A table of minimum direct gaps for crystals that contain fluorine

This table gives calculated minimum direct gaps for 7 crystals that contain fluorine. The calculations used PBE+D3(BJ) and were run in Quantum ESPRESSO. All structures had been relaxed with PBE before these calculations. No calculation was needed for the mean atomic mass. It is fixed by each formula.

| crystal | structure | minimum direct gap (eV) | mean atomic mass (u) |
|---|---|---|---|
| K2NaAlF6 | Fm-3m | 6.89 | 24.2 |
| Li2ClF | P4/mmm | 6.61 | 17.1 |
| Cs2RbF3 | I4/mmm | 5.40 | 68.0 |
| Ca3PbF8 | Cmmm | 5.13 | 40.0 |
| MgZnF4 | Cmmm | 4.89 | 27.6 |
| CsRbClF | P4mm | 4.84 | 68.2 |
| CsLaNF | R3m | 1.54 | 76.2 |

As a rule, a larger minimum direct gap comes with a lower mean atomic mass here, with some exceptions. Cs2RbF3 and MgZnF4 are an exception. Cs2RbF3 has a larger minimum direct gap than MgZnF4 (5.40 eV and 4.89 eV), but a higher mean atomic mass (68.0 u and 27.6 u). A calculation like this says nothing about whether each crystal can be made. A few of them are known only on paper.